**Formation energy, shear modulus, density and bulk modulus for a set of crystals of space group Cmmm that contain oxygen**

The table below lists the formation energy, shear modulus, density and bulk modulus of 6 crystals of space group Cmmm that contain oxygen, all calculated with LDA in the unnamed plane-wave code.

| crystal | formation energy (eV/atom) | shear modulus (GPa) | density (g/cm³) | bulk modulus (GPa) |
|---|---|---|---|---|
| TiWO4 | -2.7974 | 115 | 7.82 | 275.46 |
| ZrSi3O8 | -3.0986 | 160 | 4.76 | 278.47 |
| WMoO4 | -2.2815 | 155 | 8.93 | 318.36 |
| TiIrO4 | -2.2193 | 101 | 8.20 | 281.23 |
| ZrGe3O8 | -2.3670 | 121 | 6.05 | 238.22 |
| ZrNb3O8 | -3.0495 | 74 | 5.88 | 253.91 |

A tendency can be seen for the density to be higher in crystals whose formation energy is higher. An exception to the tendency is found in TiIrO4 and WMoO4, where the formation energy is higher for TiIrO4 (-2.2193 eV/atom versus -2.2815 eV/atom) while the density of TiIrO4 is lower (8.20 g/cm³ versus 8.93 g/cm³). With 8.93 g/cm³, WMoO4 shows the highest density of the set, whereas ZrSi3O8, at 4.76 g/cm³, shows the lowest density.